Calculated maximum atomic spin moment and gap between filled and empty levels across point defects in crystals that contain oxygen

Here we have 10 point defects in crystals that contain oxygen. Their maximum atomic spin moment and gap between filled and empty levels were computed with HSE06, using VASP 6.6.1. The crystal structures had been relaxed beforehand, using r2SCAN.

```
crystal	crystal structure	defect	max. spin moment of an atom (μB)	gap between filled and empty levels (eV)
Fe2Se3O9	P6_3/m	O interstitial, cell of 29 atoms	4.22	2.824
La2MgMnO6	R-3	Cu-doped, cell of 40 atoms	2.93	2.243
TiVO3	R3c	12.5% Pb	2.47	0.924
LaTaO4	Cmc2_1	Ba-doped, cell of 24 atoms	0.55	1.361
GeO2	P4_12_12	Ag-doped, cell of 24 atoms	0.30	0.623
HfTiO4	P2_12_12	Ga-doped, cell of 24 atoms	0.28	0.000
InCuO2	R-3m	P-doped, cell of 28 atoms	0.22	0.000
SrZrO3	Pnma	In-doped, cell of 40 atoms	0.13	0.000
HfNb3O6	R-3	Ta-doped, cell of 40 atoms	0.09	0.491
La3SO3	R-3	As-doped, cell of 28 atoms	0.03	0.343
```

On the whole, the maximum atomic spin moment follows the gap between filled and empty levels: a crystal with a larger gap between filled and empty levels usually has a larger maximum atomic spin moment. The tendency does not hold for Ta-doped HfNb3O6 compared with Ga-doped HfTiO4. Although the gap between filled and empty levels of Ta-doped HfNb3O6 is larger, at 0.491 eV against 0.000 eV, its maximum atomic spin moment of 0.09 μB is smaller than the 0.28 μB of Ga-doped HfTiO4. The same thing happens with As-doped La3SO3 and P-doped InCuO2. Here As-doped La3SO3 has the larger gap between filled and empty levels, 0.343 eV against 0.000 eV, yet its maximum atomic spin moment is smaller: 0.03 μB for As-doped La3SO3 and 0.22 μB for P-doped InCuO2.